### Crystals of space group I-4: Young's modulus, elastic constant C44 and transverse speed of sound

We report calculated Young's modulus, elastic constant C44 and transverse speed of sound for 12 crystals of space group I-4. Calculations used MACE-MPA-0 in MACE.

| crystal | Young's modulus (GPa) | C44 (GPa) | transverse speed of sound (km/s) |
|---|---|---|---|
| Zn2AlPN4 | 214.99 | 134.95 | 4.21 |
| Zn2GaPN4 | 222.74 | 139.56 | 4.01 |
| ScAl2InN4 | 176.90 | 108.48 | 3.91 |
| Ga4InN5 | 216.64 | 126.56 | 3.73 |
| Zn2InPN4 | 189.57 | 101.88 | 3.58 |
| AlNO4 | 82.65 | 31.88 | 3.54 |
| Sc2AlGaN4 | 130.61 | 76.95 | 3.52 |
| YNbGe2O8 | 186.18 | 52.35 | 3.50 |
| LiCdPO4 | 58.30 | 28.12 | 2.45 |
| Cu4SiGeO8 | 61.32 | 34.64 | 2.13 |
| AgSnBO4 | 53.48 | 17.80 | 1.94 |
| In2CdTe4 | 32.56 | 18.56 | 1.53 |

Zn2GaPN4 has the highest Young's modulus in the table (222.74 GPa), and In2CdTe4 has the lowest Young's modulus (32.56 GPa). The data show a general trend of Young's modulus rising with elastic constant C44.

Zn2AlPN4 deviates from this trend: its elastic constant C44 (134.95 GPa) exceeds that of Ga4InN5 (126.56 GPa), yet its Young's modulus (214.99 GPa) is lower than that of Ga4InN5 (216.64 GPa). Averaged over the 3 crystals that contain zinc, the Young's modulus is 209.10 GPa. The other crystals average 110.96 GPa. It is not established by these calculations that all listed crystals can be synthesised, and some of them exist only as models.